# The maximum atomic spin moment, density of states near the Fermi level, work function and surface energy of films with (110) faces that contain iron

We calculated the maximum atomic spin moment, density of states near the Fermi level, work function and surface energy of 7 films with (110) faces that contain iron. The calculations used PBE and were run in SIESTA.

| crystal | crystal structure | film | max. spin moment of an atom (μB) | DOS within 0.2 eV of the Fermi level (states/eV per atom) | work function (eV) | surface energy (J/m²) |
|---|---|---|---|---|---|---|
| Fe2CoNi(110) | P4/mmm | 6.1 Å | 3.017 | 0.8 | 4.47 | 2.31 |
| FeNi2Pt(110) | Pmmm | 8.5 Å | 3.073 | 1.1 | 4.98 | 1.96 |
| Fe4Ni(110) | I4/m | 9.0 Å | 3.142 | 1.1 | 3.54 | 2.93 |
| FeCoPd2(110) | Pmmm | 4.4 Å | 3.220 | 1.1 | 4.77 | 1.69 |
| Fe2Ni(110) | I4/mmm | 5.3 Å | 2.992 | 1.1 | 4.17 | 2.62 |
| Fe(110) | bcc | 4.0 Å | 2.682 | 1.2 | 4.56 | 2.68 |
| FeCo2Ni2(110) | I4/mmm | 7.0 Å | 2.995 | 1.2 | 4.16 | 2.70 |

As a tendency, the surface energy is lower in crystals whose work function is larger. FeNi2Pt(110) and FeCoPd2(110) go against this. FeNi2Pt(110) has a larger work function (4.98 eV against 4.77 eV), yet its surface energy is higher (1.96 J/m² against 1.69 J/m²). Of all crystals in the table, FeNi2Pt(110) has the largest work function and Fe4Ni(110) the smallest.